## Log entry: distance to the site's neighbours, change in volume per atom and maximum gap near the Fermi level of point defects in crystals that contain scandium

Table of distance to the site's neighbours, change in volume per atom and maximum gap near the Fermi level for 12 point defects in crystals that contain scandium. The calculations were done in CP2K with PBE.

```
crystal     crystal structure                                                             defect  mean distance to neighbours (Å)  change in volume (%)  max. gap near the Fermi level (eV)
Sc5AlN6                  P2/m                                                             20% Mg                             2.29                -0.741                               0.631
LuSc2F9                  Cmmm                                         Al-doped, cell of 24 atoms                             1.87                -5.268                               5.863
Y2ScInN4                  R3m                                                              25% O                             2.40                -0.914                               1.009
Sc3InN4                  Pmmm                                         Al-doped, cell of 32 atoms                             2.18                -2.394                               0.668
ScPO4                I4_1/amd                                         As-doped, cell of 36 atoms                             1.71                 1.930                               3.880
Sc3GaN4                  R-3m                                                            6.25% S                             2.40                 3.381                               0.520
ScAlN2                 P4/mmm  Ga-doped, +2% biaxial strain in the (001) plane, cell of 32 atoms                             2.15                -0.980                               1.144
Sc2Al3GaN6               Amm2                                                            16.7% C                             2.16                 2.035                               1.379
ScAlGa2N4               P-42m                                         Ge-doped, cell of 32 atoms                             1.94                 1.527                               2.156
ScAlCu2O4                P2/m                                                           12.5% Cd                             2.16                 1.966                               1.142
KScO2                    R-3m                                                             25% Hf                             2.13                 0.423                               3.716
Sc3Al2N5                 R-3m                                                           11.1% Hf                             2.19                 0.102                               0.434
```

The distance to the site's neighbours of Ga-doped ScAlN2 (2.15 Å) is almost that of KScO2 with 25% Hf (2.13 Å), while the maximum gap near the Fermi level is 1.144 eV for Ga-doped ScAlN2 and 3.716 eV for KScO2 with 25% Hf. On the whole, crystals with a larger distance to the site's neighbours have a smaller maximum gap near the Fermi level, though not every pair follows this. Y2ScInN4 with 25% O and Sc3Al2N5 with 11.1% Hf don't fit this. The distance to the site's neighbours of Y2ScInN4 with 25% O is larger (2.40 Å vs. 2.19 Å), but its maximum gap near the Fermi level of 1.009 eV is larger than the 0.434 eV of Sc3Al2N5 with 11.1% Hf. Among the crystals, 8 contain nitrogen. Their mean distance to the site's neighbours is 2.21 Å, against 1.97 Å for the remaining ones.